## Calculated Poisson's ratio, elastic constant C13, Young's modulus and volume per atom of crystals of four elements

We calculated the Poisson's ratio, elastic constant C13, Young's modulus and volume per atom of 10 crystals of four elements with PET-OMAD-S. The calculations used UPET 0.3.1. The table gives the results.

```
crystal     structure  Poisson's ratio  C13 (GPa)  Young's modulus (GPa)  volume per atom (Å³)
TiMoCN         P4/mmm             0.28     108.87                  349.0                 9.809
WMoSi2Ge2        P4mm             0.20      94.19                  352.2                14.083
SrCuPdGe2       I-4m2             0.30      62.69                   94.9                18.729
ZnIn4P4S          R3m             0.30      36.86                   78.9                24.345
MgZr2N3Cl      P4/mmm             0.26      33.42                  234.2                13.506
Ga5Sb2As2P        R3m             0.26      31.12                   83.3                24.393
CdHgTeSe         P3m1             0.37      31.11                   34.5                31.373
GaInCdTe4         I-4             0.24      21.05                   41.5                32.592
BaZnGaPt          R3m             0.34      20.84                   54.5                23.841
CsCdIBr2       P4/mmm             0.29      15.37                   34.6                35.559
```

WMoSi2Ge2 has the highest Young's modulus, 352.2 GPa. CdHgTeSe has the lowest Young's modulus, 34.5 GPa. A trend links the two properties. When the Young's modulus is higher, the volume per atom is usually smaller. Ga5Sb2As2P and BaZnGaPt go against this trend. The Young's modulus of Ga5Sb2As2P is higher (83.3 GPa against 54.5 GPa). Yet its volume per atom is larger: 24.393 Å³ against 23.841 Å³.